# Crystals of space group P-1 that contain selenium and their calculated band gaps

For 6 crystals of space group P-1 that contain selenium, the band gaps given below were calculated at the PBE level using VASP. Mean atomic mass is included as a quantity fixed by the formula, independent of the calculations.

| crystal | mean atomic mass (u) | band gap (eV) |
|---|---|---|
| Se | 79.0 | 0.00 |
| Pd2TeSe5 | 91.9 | 0.00 |
| SnSe2 | 92.2 | 0.71 |
| Pd3PtSe8 | 95.5 | 0.80 |
| WSe2 | 113.9 | 1.53 |
| PtSe2 | 117.7 | 0.85 |

Although their mean atomic mass is almost equal, at 91.9 u for Pd2TeSe5 and 92.2 u for SnSe2, the two differ markedly in band gap: 0.00 eV against 0.71 eV. Crystals with a higher mean atomic mass tend to have a larger band gap as well. The tendency does not hold for PtSe2 compared with WSe2. Although the mean atomic mass of PtSe2 is higher, 117.7 u as opposed to 113.9 u, its band gap of 0.85 eV is smaller than the 1.53 eV of WSe2.